## Films with (100) faces, calculated minimum direct gap, electron affinity and mean nearest-neighbour distance

The following table contains calculated values of the minimum direct gap, electron affinity and mean nearest-neighbour distance for 9 films with (100) faces. The calculations were carried out in the unnamed code with r2SCAN+D3(BJ)-ATM.

```
crystal         crystal structure    film  minimum direct gap (eV)  electron affinity (eV)  mean nearest-neighbour distance (Å)
HfO2(100)                P4_2/nmc   9.0 Å                    3.834                   1.565                                 2.05
SrAlGaSe4(100)             P4/nbm  11.5 Å                    2.671                   3.719                                 2.51
SrTiO3(100)                I4/mcm   5.6 Å                    3.549                   2.155                                 1.96
BiVO4(100)               I4_1/amd   7.3 Å                    3.432                   4.241                                 1.79
AgSbS(100)                   Pnma  18.5 Å                    0.697                   4.390                                 2.45
MgGeN2(100)                Pna2_1   5.5 Å                    1.948                   3.208                                 1.82
SrCl2(100)                   Pnnm   6.6 Å                    5.833                   1.909                                 2.82
ZnAlNO(100)                Pca2_1  11.0 Å                    2.252                   3.488                                 1.83
Ga2InAs3(100)                Imm2   8.2 Å                    1.444                   3.829                                 2.46
```

Crystals with a larger minimum direct gap mostly have a smaller electron affinity. An exception is found in BiVO4(100) and MgGeN2(100): BiVO4(100) has the larger minimum direct gap of the two (3.432 eV against 1.948 eV), yet its electron affinity is larger than that of MgGeN2(100) (4.241 eV against 3.208 eV). The mean minimum direct gap is 4.018 eV among the 3 crystals that contain strontium and 2.268 eV among those that do not.